Unnamed-code calculations with r2SCAN gave the mean nearest-neighbour distance and density of the 12 crystals that contain palladium set out in the table.

```
crystal          structure  mean nearest-neighbour distance (Å)  density (g/cm³)
Ni5Pd3Si2Ge6            Pm                                2.373             8.14
CrPd3Pt                 Cm                                2.734            12.65
PdRu3Si3Ge              Pm                                2.433             8.39
AuPdSn2              P-3m1                                2.767            10.54
LaPd2As2            I4/mmm                                2.689             8.51
In4Ni3Cu2Ag2Pd5         Cm                                2.674            10.34
AgAuPdSn2             P3m1                                2.748            10.45
Pd3PtSe8               R-3                                2.476             7.86
ThHf3Pd12            P-3m1                                2.804            12.90
Cr2Pd3Pt5               Pm                                2.742            15.56
Pd5Si3Ge2             C2/m                                2.425             8.00
Lu2Ga8Pd            P4/mmm                                2.745             8.56
```

The density is highest for Cr2Pd3Pt5 (15.56 g/cm³) and lowest for Pd3PtSe8 (7.86 g/cm³). By and large, the mean nearest-neighbour distance rises with the density. Crystals whose density is higher tend to have a mean nearest-neighbour distance that is larger.

Compare Cr2Pd3Pt5 and AuPdSn2. Although Cr2Pd3Pt5 has the higher density (15.56 g/cm³, with 10.54 g/cm³ for AuPdSn2), its mean nearest-neighbour distance is smaller, at 2.742 Å against 2.767 Å. The 3 crystals that contain germanium have a mean density of 8.18 g/cm³, against 10.82 g/cm³ for the others.